## Crystals that contain rhenium: calculated density, density of states near the Fermi level and mean nearest-neighbour distance

Calculations with GPAW at the PBE+D3(BJ) level yielded the density, density of states near the Fermi level and mean nearest-neighbour distance reported below for 12 crystals that contain rhenium. The mean atomic mass requires no calculation, as it is fixed by the chemical formula.

| crystal | structure | mean atomic mass (u) | density (g/cm³) | DOS within 0.2 eV of the Fermi level (states/eV per atom) | mean nearest-neighbour distance (Å) |
|---|---|---|---|---|---|
| ReAsF | P-6m2 | 93.38 | 10.574 | 0.71 | 2.482 |
| Re2Te2SeS | P3m1 | 123.11 | 10.076 | 0.77 | 2.539 |
| Re2SeS3 | P3m1 | 91.26 | 8.772 | 0.77 | 2.413 |
| NbReTe2Se2 | P3m1 | 115.38 | 8.639 | 0.78 | 2.614 |
| VReSe4 | P-6m2 | 92.17 | 8.061 | 0.77 | 2.495 |
| HfReSe2S2 | P-6m2 | 97.79 | 7.896 | 0.42 | 2.531 |
| HfReSe2S2 | P3m1 | 97.79 | 7.877 | 0.53 | 2.511 |
| ReMoP2Br2 | P-6m2 | 83.99 | 7.789 | 0.62 | 2.516 |
| HfReSeS3 | P3m1 | 89.98 | 7.495 | 0.47 | 2.487 |
| ReMoS4 | Cm | 68.40 | 6.678 | 0.44 | 2.385 |
| ReSnSeS3 | P3m1 | 80.01 | 6.576 | 0.49 | 2.519 |
| ReSnS4 | P-6m2 | 72.19 | 6.131 | 0.38 | 2.492 |

The density of states near the Fermi level and the density tend to increase together, so that crystals whose density of states near the Fermi level is higher mostly show a higher density. For NbReTe2Se2 and ReAsF the tendency does not hold. With 0.78 states/eV per atom, the density of states near the Fermi level of NbReTe2Se2 is higher than the 0.71 states/eV per atom of ReAsF, yet its density, 8.639 g/cm³, is lower than 10.574 g/cm³. The 8 crystals that contain sulfur have a mean density of states near the Fermi level of 0.53 states/eV per atom, while the remaining ones average 0.72 states/eV per atom. Among the crystals in the table, NbReTe2Se2 has the highest density of states near the Fermi level (0.78 states/eV per atom), whereas ReSnS4 has the lowest (0.38 states/eV per atom).